### Crystals that contain hafnium: minimum optical phonon frequency, band gap and formation energy

This table covers 11 crystals that contain hafnium. For each, it gives the minimum optical phonon frequency, band gap and formation energy, calculated with r2SCAN in the unnamed plane-wave code.

| crystal | min. optical phonon at Γ (cm⁻¹) | band gap (eV) | formation energy (eV/atom) |
|---|---|---|---|
| HfCuN2 (I4_1/amd) | 97 | 0.0 | -0.8446 |
| HfRu2Ge (P4/mmm) | 123 | 0.0 | -0.5633 |
| Zr2HfNbN4 (I-4m2) | 116 | 0.0 | -1.7208 |
| HfAlCu2 (P4mm) | 124 | 0.0 | -0.2073 |
| HfTiS4 (P2_1/m) | 61 | 1.0 | -1.5603 |
| Hf4PdPt3Ge4 (P-43m) | 97 | 1.0 | -0.9962 |
| MgHfN2 (I4_1/amd) | 133 | 1.2 | -1.6793 |
| HfSn3O8 (P-42m) | -166 | 2.5 | -2.2096 |
| HfZnN2 (P3m1) | 89 | 2.6 | -1.1726 |
| HfTiO4 (P-4m2) | -139 | 2.8 | -3.4308 |
| ZrHfPb2O6 (P4/mmm) | -127 | 2.9 | -2.6900 |

The highest minimum optical phonon frequency in the table belongs to MgHfN2 (133 cm⁻¹). The lowest minimum optical phonon frequency belongs to HfSn3O8 (-166 cm⁻¹). In most cases, a higher minimum optical phonon frequency goes with a smaller band gap. An exception is MgHfN2. Its minimum optical phonon frequency of 133 cm⁻¹ is higher than the 97 cm⁻¹ of HfCuN2. Its band gap of 1.2 eV is larger than the 0.0 eV of HfCuN2. In the phonon table, a negative frequency represents an imaginary one. An imaginary frequency implies that the structure is unstable in this form.